**Calculated values for crystals of three elements: band gaps**

Collected below are the band gaps of 6 crystals of three elements, obtained from AM05 calculations carried out with ABINIT 10.8.3. Before these calculations, all structures were relaxed with r2SCAN. Unlike the other columns, the mean atomic mass requires no calculation, since it is fixed by the formula.

| crystal | structure | band gap (eV) | mean atomic mass (u) |
|---|---|---|---|
| TiWO5 | Pm | 1.4 | 44.53 |
| TlAsS2 | R-3m | 0.2 | 85.86 |
| TlSbS2 | R-3m | 0.2 | 97.56 |
| TlBiS2 | R-3m | 0.5 | 119.37 |
| PdPt3Ge4 | Pm | 0.0 | 122.77 |
| HfTaSi | P3_212 | 0.0 | 129.17 |

Where the mean atomic mass is higher, the band gap is usually smaller. The tendency is not without exceptions. Thus TlBiS2 has a higher mean atomic mass than TlAsS2 (119.37 u against 85.86 u), yet its band gap is larger: 0.5 eV compared with 0.2 eV.